## Band gaps of crystals that contain selenium from calculation

For 6 crystals that contain selenium, the band gaps listed here were calculated with AM05, using Elk. Before these calculations, the structures were relaxed with another method, LDA. Unlike the other columns, the mean atomic mass comes from the formula, not from the calculations.

\begin{tabular}{lrrr}
\hline
crystal & structure & band gap (eV) & mean atomic mass (u) \\
\hline
Li2Se & antifluorite & 2.9 & 31 \\
Na2Se & antifluorite & 2.3 & 42 \\
Cu2Se & antifluorite & 0.0 & 69 \\
CdSe & wurtzite & 0.7 & 96 \\
Ag2Se & antifluorite & 0.0 & 98 \\
WSe3 & ReO3 type & 0.0 & 105 \\
\hline
\end{tabular}

Crystals with a higher mean atomic mass mostly have a smaller band gap. One exception is CdSe: its mean atomic mass is higher than that of Cu2Se (96 u against 69 u), yet its band gap, 0.7 eV, is larger than that of Cu2Se, 0.0 eV. Band gaps from AM05 usually come out smaller than measured values.